Computed volume per atom, maximum zone-centre phonon frequency without LO shift and minimum optical phonon frequency of crystals that contain niobium

Calculations with LDA, performed in GPAW, yield the volume per atom, maximum zone-centre phonon frequency without LO shift and minimum optical phonon frequency of the 8 crystals that contain niobium listed below. The mean atomic mass given in the table is not a result of the calculations but follows directly from the chemical formula.

\begin{tabular}{lrrrr}
\hline
crystal & volume per atom (Å³) & max. phonon at Γ, no LO shift (cm⁻¹) & mean atomic mass (u) & min. optical phonon at Γ (cm⁻¹) \\
\hline
NbP (WC type) & 15.31 & 375.01 & 61.9 & 349 \\
NbS2 (CdI2 type) & 17.64 & 406.06 & 52.3 & 235 \\
NbMo (Cmmm) & 15.87 & 255.02 & 94.4 & 197 \\
NbW (Fd-3m) & 16.03 & 256.47 & 138.4 & 175 \\
NbW (Cmmm) & 16.03 & 237.70 & 138.4 & 171 \\
NbAlO4 (P2/c) & 9.72 & 839.14 & 30.6 & 152 \\
TaNbSb2 (Imm2) & 20.15 & 245.83 & 129.3 & 108 \\
YNbO4 (P-4m2) & 10.86 & 666.96 & 41.0 & -194 \\
\hline
\end{tabular}

The maximum zone-centre phonon frequency without LO shift and the mean atomic mass tend to move in opposite directions across the table. Of NbW (Fd-3m) and TaNbSb2, it is NbW (Fd-3m) that has the higher maximum zone-centre phonon frequency without LO shift (256.47 cm⁻¹, against 245.83 cm⁻¹ for TaNbSb2). Its mean atomic mass, however, is higher: 138.4 u against 129.3 u. The maximum zone-centre phonon frequency without LO shift hardly distinguishes NbMo from NbW (Fd-3m) (255.02 cm⁻¹ against 256.47 cm⁻¹). The mean atomic mass, however, is 94.4 u for NbMo and 138.4 u for NbW (Fd-3m). It is common for LDA to underestimate volumes slightly, which leads to densities that are slightly too high. A negative entry in the table is to be read as an imaginary frequency. It follows that the corresponding structure does not represent a stable form.